The table below gives the elastic constant C13 and shear modulus of 9 crystals of three elements, calculated with PET-OMat-S in UPET 0.3.1. The column of mean atomic mass follows directly from each formula rather than from the calculations.

| crystal | structure | mean atomic mass (u) | C13 (GPa) | shear modulus (GPa) |
|---|---|---|---|---|
| ZrW5N6 | P-31m | 91.2 | 183.47 | 219.9 |
| FeCo2Pt4 | R-3m | 136.3 | 117.42 | 87.7 |
| MgGeN2 | P3m1 | 31.2 | 51.40 | 71.5 |
| Fe2NiRu2 | I4mm | 74.5 | 114.60 | 62.9 |
| HfGeO4 | I-4m2 | 52.5 | 131.89 | 57.7 |
| Co2Ni3Si10 | I4/mmm | 38.3 | 124.23 | 49.9 |
| CsMg4P3 | P4/mmm | 40.4 | 10.35 | 18.6 |
| Li6ScPb | R-3m | 36.7 | 9.47 | 8.3 |
| Au3PS3 | R3c | 102.6 | 24.90 | 7.6 |

The values of elastic constant C13 span the interval between Li6ScPb, with 9.47 GPa, and ZrW5N6, with 183.47 GPa. There is a general tendency for a higher elastic constant C13 to be accompanied by a higher shear modulus. Co2Ni3Si10 is an exception: its elastic constant C13 is higher than that of MgGeN2 (124.23 GPa against 51.40 GPa), yet its shear modulus is lower (49.9 GPa against 71.5 GPa).